Crystals of three elements: volume per atom, density and formation energy

For 11 crystals of three elements the table gives volume per atom, density and formation energy. The numbers were calculated with MACE-MPA-0, run in MACE. Mean atomic mass is read off the composition, so it is not a result of the runs.

| crystal | structure | volume per atom (Å³) | density (g/cm³) | mean atomic mass (u) | formation energy (eV/atom) |
|---|---|---|---|---|---|
| BeNiCu2 | P4/mmm | 10.7 | 7.6 | 49 | −0.09 |
| KOs2S6 | Fd-3m | 23.3 | 4.8 | 68 | −0.16 |
| LiGa2Ag | Heusler | 16.8 | 6.3 | 64 | −0.18 |
| TaWSe4 | Cmmm | 22.6 | 8.3 | 113 | −0.34 |
| CoNiSi | P3m1 | 10.7 | 7.5 | 49 | −0.45 |
| AlCuSe2 | R3m | 22.4 | 4.6 | 62 | −0.56 |
| Sc6CoTe2 | P-62m | 21.8 | 4.9 | 65 | −0.67 |
| PtIrO4 | Pmmm | 11.2 | 11.2 | 75 | −0.78 |
| ZrSi5N8 | Pm | 11.6 | 3.5 | 25 | −1.05 |
| SnPbO3 | R32 | 15.4 | 8.0 | 75 | −1.46 |
| ZrHf2S3 | R32 | 17.3 | 8.7 | 91 | −1.49 |

Crystals with a higher density tend to have a higher mean atomic mass as well, though not in every case. The trend fails for BeNiCu2 and KOs2S6. BeNiCu2 leads in density, 7.6 g/cm³ to 4.8 g/cm³, and yet its mean atomic mass of 49 u is lower than the 68 u of KOs2S6. Take the ratio that defines density, mean atomic mass over volume per atom. KOs2S6 has the heavier atoms, but its volume per atom is 23.3 Å³, against 10.7 Å³ for BeNiCu2. That is why KOs2S6 comes out as the less dense crystal.